Crystals of space group R3: calculated formation energy, maximum atomic spin moment and band gap on the k-point mesh

The formation energy, maximum atomic spin moment and band gap on the k-point mesh in this table belong to 7 crystals of space group R3 and result from calculations with PBE+U in VASP 6.6.1. Gaps under 0.1 eV are given as zero.

\begin{tabular}{lrrr}
\hline
crystal & formation energy (eV/atom) & max. spin moment of an atom (μB) & gap on the k-point mesh (eV) \\
\hline
ScMn2BiO6 & -2.353 & 4.47 & 0.7 \\
VPb3O4F3 & -2.283 & 0.00 & 3.6 \\
Na2VTeO6 & -2.077 & 1.00 & 1.9 \\
CrCo3Bi4O12 & -1.536 & 2.84 & 0.0 \\
FeNi2TeO6 & -1.402 & 4.20 & 0.0 \\
Gd14Pb3P12 & -1.004 & 7.08 & 0.0 \\
Eu10Zn3AlRu6 & 0.097 & 6.79 & 0.0 \\
\hline
\end{tabular}

You can see a tendency for the maximum atomic spin moment to be smaller where the band gap on the k-point mesh is larger. The tendency breaks for ScMn2BiO6 and CrCo3Bi4O12. With 0.7 eV against 0.0 eV, the band gap on the k-point mesh of ScMn2BiO6 is larger, yet its maximum atomic spin moment (4.47 μB) is larger than that of CrCo3Bi4O12 (2.84 μB). The maximum atomic spin moment is largest for Gd14Pb3P12, at 7.08 μB, and smallest for VPb3O4F3, at 0.00 μB.

The results do not show whether all of these crystals can be made. Some are known only from calculations.